Computed Poisson's ratio, Fermi velocity, minimum optical phonon frequency and transverse speed of sound of crystals of three elements

Listed below are 6 crystals of three elements. For each, the Poisson's ratio, Fermi velocity, minimum optical phonon frequency and transverse speed of sound were calculated with PBE, using the unnamed plane-wave code.

| crystal | structure | Poisson's ratio | mean Fermi velocity (×10⁵ m/s) | min. optical phonon at Γ (cm⁻¹) | transverse speed of sound (km/s) |
|---|---|---|---|---|---|
| HfNbC2 | P4/mmm | 0.200 | 7.0 | 185.74 | 4.408 |
| Ti2MnFe | P4/mmm | 0.299 | 3.9 | 160.11 | 3.578 |
| TiTaN2 | R-3m | 0.269 | 7.9 | 121.72 | 3.940 |
| CuPtSn2 | P-3m1 | 0.346 | 8.8 | 91.53 | 1.784 |
| FeHgPt2 | P4/mmm | 0.379 | 4.6 | 52.63 | 1.584 |
| W2SiC | P4/mmm | 0.358 | 5.1 | -145.62 | 2.442 |

Crystals with a higher minimum optical phonon frequency mostly have a lower Poisson's ratio. This is a tendency, and exceptions occur. Ti2MnFe and TiTaN2 form an exception. The minimum optical phonon frequency of Ti2MnFe is 160.11 cm⁻¹, against 121.72 cm⁻¹ for TiTaN2. The Poisson's ratio of Ti2MnFe is 0.299, which is higher than the 0.269 of TiTaN2. Among these crystals, the minimum optical phonon frequency is highest for HfNbC2 (185.74 cm⁻¹). It is lowest for W2SiC (-145.62 cm⁻¹).

Imaginary phonon frequencies are listed here as negative values. Where one occurs, the structure is not stable in this form.